# Surface energy and band gap for a set of films with (11-20) faces that contain antimony

Listed below are 11 films with (11-20) faces that contain antimony, each with its surface energy and band gap, all calculated with PBEsol as implemented in GPAW.

```
crystal            crystal structure   film  surface energy (J/m²)  band gap (eV)
Lu2Pt2BiSb(11-20)                R3m  6.9 Å                  1.286            0.0
ZnSnSb2(11-20)                   R3m  4.4 Å                  0.444            0.5
InSb2P3(11-20)                 P-6m2  4.6 Å                  0.392            0.0
Y2CoAgSb2(11-20)                 R3m  6.8 Å                  1.204            0.0
CaZnCdSb2(11-20)                P3m1  4.5 Å                  0.489            1.3
AlInSbN(11-20)                  P3m1  5.8 Å                  0.434            0.0
Ga3SbAs2(11-20)                 P3m1  8.3 Å                  0.575            0.8
Al3Ga2Sb5(11-20)                 R3m  8.7 Å                  0.595            0.6
InSb(11-20)                 wurtzite  4.6 Å                  0.363            1.3
CdSnSb2(11-20)                  P3m1  6.9 Å                  0.378            0.0
GaInSbP(11-20)                   R3m  8.4 Å                  0.379            0.9
```

Within this set of crystals, the band gap does not appear to depend on the surface energy in any systematic way. CdSnSb2(11-20) and GaInSbP(11-20) have nearly the same surface energy, 0.378 J/m² and 0.379 J/m², yet clearly different values of band gap, 0.0 eV and 0.9 eV. Of the crystals in the table, 4 contain indium. Their mean surface energy is 0.392 J/m², while that of the remaining crystals is 0.710 J/m². Of the crystals listed, Lu2Pt2BiSb(11-20) has the highest surface energy, at 1.286 J/m², and InSb(11-20) the lowest surface energy, at 0.363 J/m².